The table lists 10 crystals of space group P-3m1 with their elastic constant C13 and band gap. All values were calculated with rVV10 in the unnamed code.

| crystal | C13 (GPa) | band gap (eV) |
|---|---|---|
| CdGe2Cl6 | 14 | 2.47 |
| ZrSn3S8 | 15 | 0.88 |
| V2Pd3S8 | 15 | 0.82 |
| WMoTe4 | 14 | 0.71 |
| PtSnS4 | 23 | 0.50 |
| MoTeSe | 14 | 0.41 |
| PtSn3Se8 | 25 | 0.00 |
| Ga2Fe2O5 | 64 | 0.00 |
| CrGa2S4 | 17 | 0.00 |
| MnGa2S4 | 17 | 0.00 |

The band gap averages 0.00 eV over the 3 crystals that contain gallium. Over the other crystals it averages 0.83 eV. In most cases, a crystal with a larger band gap has a lower elastic constant C13. This is a tendency, not a law. MoTeSe and ZrSn3S8 are a counterexample. With 0.88 eV against 0.41 eV, ZrSn3S8 has the larger band gap. But its elastic constant C13 is higher: 15 GPa, against 14 GPa for MoTeSe.